Crystals of space group I4/mmm that contain tellurium: density of states near the Fermi level and formation energy

For 13 crystals of space group I4/mmm that contain tellurium, the density of states near the Fermi level and formation energy shown below come from calculations with r2SCAN, run in VASP. Mean atomic mass comes straight from the formula rather than from the calculations.

```json
[
  {"crystal": "In2TeO2", "mean atomic mass (u)": 78, "DOS within 0.2 eV of the Fermi level (states/eV per atom)": 0.181, "formation energy (eV/atom)": -1.08},
  {"crystal": "In2TeS2", "mean atomic mass (u)": 84, "DOS within 0.2 eV of the Fermi level (states/eV per atom)": 0.769, "formation energy (eV/atom)": -0.15},
  {"crystal": "Cd3Te2S", "mean atomic mass (u)": 104, "DOS within 0.2 eV of the Fermi level (states/eV per atom)": 0.175, "formation energy (eV/atom)": -0.45},
  {"crystal": "In3Te2S", "mean atomic mass (u)": 105, "DOS within 0.2 eV of the Fermi level (states/eV per atom)": 0.419, "formation energy (eV/atom)": -0.41},
  {"crystal": "Al2TeO2", "mean atomic mass (u)": 43, "DOS within 0.2 eV of the Fermi level (states/eV per atom)": 0.250, "formation energy (eV/atom)": -1.86},
  {"crystal": "Cd3Te2Se", "mean atomic mass (u)": 112, "DOS within 0.2 eV of the Fermi level (states/eV per atom)": 0.306, "formation energy (eV/atom)": -0.46},
  {"crystal": "La4InTe3", "mean atomic mass (u)": 132, "DOS within 0.2 eV of the Fermi level (states/eV per atom)": 0.393, "formation energy (eV/atom)": -1.57},
  {"crystal": "HgPb2Te2Se", "mean atomic mass (u)": 158, "DOS within 0.2 eV of the Fermi level (states/eV per atom)": 0.174, "formation energy (eV/atom)": -0.35},
  {"crystal": "Sn5Te4", "mean atomic mass (u)": 123, "DOS within 0.2 eV of the Fermi level (states/eV per atom)": 0.377, "formation energy (eV/atom)": -0.01},
  {"crystal": "Cd5Te4Se", "mean atomic mass (u)": 115, "DOS within 0.2 eV of the Fermi level (states/eV per atom)": 0.363, "formation energy (eV/atom)": -0.43},
  {"crystal": "Eu2HgTe2Se", "mean atomic mass (u)": 140, "DOS within 0.2 eV of the Fermi level (states/eV per atom)": 1.532, "formation energy (eV/atom)": -1.35},
  {"crystal": "HgSn2Te2Se", "mean atomic mass (u)": 129, "DOS within 0.2 eV of the Fermi level (states/eV per atom)": 0.222, "formation energy (eV/atom)": -0.21},
  {"crystal": "Hg5Te4Se", "mean atomic mass (u)": 159, "DOS within 0.2 eV of the Fermi level (states/eV per atom)": 0.551, "formation energy (eV/atom)": -0.05}
]
```

Whatever connection there may be between mean atomic mass and density of states near the Fermi level, it does not show up in these numbers. Looking at density of states near the Fermi level alone, Eu2HgTe2Se leads with 1.532 states/eV per atom, and HgPb2Te2Se trails with 0.174 states/eV per atom.